The numbers in this table are calculated, not measured: densities of states near the Fermi level for 7 crystals that contain caesium, from r2SCAN runs in GPAW 26.7.0. Structures come from an earlier relaxation with PBE. The column for mean atomic mass is just taken from the formula, no calculation involved.

| crystal | DOS within 0.2 eV of the Fermi level (states/eV per atom) | mean atomic mass (u) |
|---|---|---|
| CsB2C6 (Amm2) | 0.223 | 25.2 |
| CsO2 (I4/mmm) | 2.251 | 55.0 |
| CsScCl3 (P6_3/mmc) | 0.385 | 56.8 |
| CsInCl3 (P6_3/mmc) | 0.817 | 70.8 |
| Cs2BaZrS4 (P-3m1) | 0.799 | 77.8 |
| Cs2BaHfS4 (P-3m1) | 0.682 | 88.7 |
| Cs2IrI3Cl3 (R3m) | 0.754 | 105.0 |

CsO2 comes out with the highest density of states near the Fermi level, 2.251 states/eV per atom. The lowest density of states near the Fermi level belongs to CsB2C6, at 0.223 states/eV per atom. Knowing the mean atomic mass here doesn't tell you much about the density of states near the Fermi level.